### Log entry, lead vacancies: maximum shift of a host atom and outward shift of the neighbours

This table holds the maximum shift of a host atom and outward shift of the neighbours for 13 lead vacancies. None of it is measured: the numbers were computed with PBEsol, using Quantum ESPRESSO 7.5.

```
crystal     crystal structure                                                               defect  max. shift of a host atom (Å)  mean outward shift of neighbours (Å)
Au2Pb             cubic Laves                                         Pb vacancy, cell of 23 atoms                           0.46                                -0.072
MgPb2Te2Se               P3m1                          Pb vacancy (next to 6 Te), cell of 23 atoms                           0.21                                -0.050
Pb4Te2SeS                Pmm2                           Pb vacancy (site 3 of 4), cell of 31 atoms                           0.20                                -0.034
SnPbSeS                  Pmm2                                         Pb vacancy, cell of 31 atoms                           0.14                                -0.022
PbTe                rock salt                                         Pb vacancy, cell of 31 atoms                           0.04                                 0.007
Pb3TeSe2                 P2/m                           Pb vacancy (site 4 of 4), cell of 23 atoms                           0.22                                 0.040
Sr3PbO                  Pm-3m                                         Pb vacancy, cell of 39 atoms                           0.04                                 0.043
NbAlPb2O6                Pmm2                                         Pb vacancy, cell of 29 atoms                           0.71                                 0.054
Pb5Se2S3                 R-3m                           Pb vacancy (site 2 of 3), cell of 29 atoms                           0.15                                 0.086
SrCa6Pb                P4/mmm                                         Pb vacancy, cell of 31 atoms                           0.34                                 0.102
PbCl2                fluorite                                         Pb vacancy, cell of 23 atoms                           0.15                                 0.151
Rh3Pb2Se2                R-3m                           Pb vacancy (6-fold site), cell of 27 atoms                           0.24                                 0.219
PbF2                     R-3m  Pb vacancy, −3% biaxial strain in the (111) plane, cell of 23 atoms                           0.41                                 0.391
```

No crystal in the table has an outward shift of the neighbours above that of the Pb vacancy in PbF2 (0.391 Å) or below that of the Pb vacancy in Au2Pb (-0.072 Å). In this table, the outward shift of the neighbours and the maximum shift of a host atom show no clear relation to each other. For the 4 entries that contain tellurium, the mean outward shift of the neighbours comes to -0.009 Å. For all other entries it is 0.106 Å.